The table lists the distance to the site's neighbours and substitution energy of 13 gallium-doped crystals, calculated with PBEsol in VASP 6.6.1.

```
crystal     crystal structure                      defect  mean distance to neighbours (Å)  substitution energy (eV)
SiGe3O8                  Pmmm  Ga-doped, cell of 48 atoms                            1.925                      1.22
Si2GeSnO8                Immm  Ga-doped, cell of 48 atoms                            1.945                      0.34
CaSi2                    R-3m  Ga-doped, cell of 24 atoms                            2.396                     -0.10
Cd4TeSeS2                P3m1  Ga-doped, cell of 32 atoms                            2.457                      0.61
HfZn2SnO6                  R3  Ga-doped, cell of 40 atoms                            1.938                      0.68
ZnSiO3                    R32  Ga-doped, cell of 40 atoms                            1.990                      3.55
AlInAsP                  P3m1  Ga-doped, cell of 36 atoms                            2.455                      0.32
Cd3Hg3SeS5               P3m1  Ga-doped, cell of 36 atoms                            2.330                     -0.73
C                     diamond  Ga-doped, cell of 54 atoms                            1.790                      8.25
InCuSe2                 I-42d  Ga-doped, cell of 32 atoms                            2.464                     -0.12
GeSb2Te4                 R-3m  Ga-doped, cell of 28 atoms                            2.904                     -0.26
Al6As5P                    Cm  Ga-doped, cell of 36 atoms                            2.443                      0.30
Al2CdSe4                  I-4  Ga-doped, cell of 35 atoms                            2.423                      0.67
```

In most cases, the substitution energy is lower where the distance to the site's neighbours is larger. The tendency does not hold for Ga-doped Cd4TeSeS2 relative to Ga-doped Cd3Hg3SeS5: with 2.457 Å against 2.330 Å, Ga-doped Cd4TeSeS2 has the larger distance to the site's neighbours, but its substitution energy of 0.61 eV is higher than that of Ga-doped Cd3Hg3SeS5, -0.73 eV. The substitution energy of Ga-doped C, 8.25 eV, is the highest substitution energy in the set. At the other end lies Ga-doped Cd3Hg3SeS5, with -0.73 eV. The energies given are for neutral defects, where atoms are exchanged with the pure elements.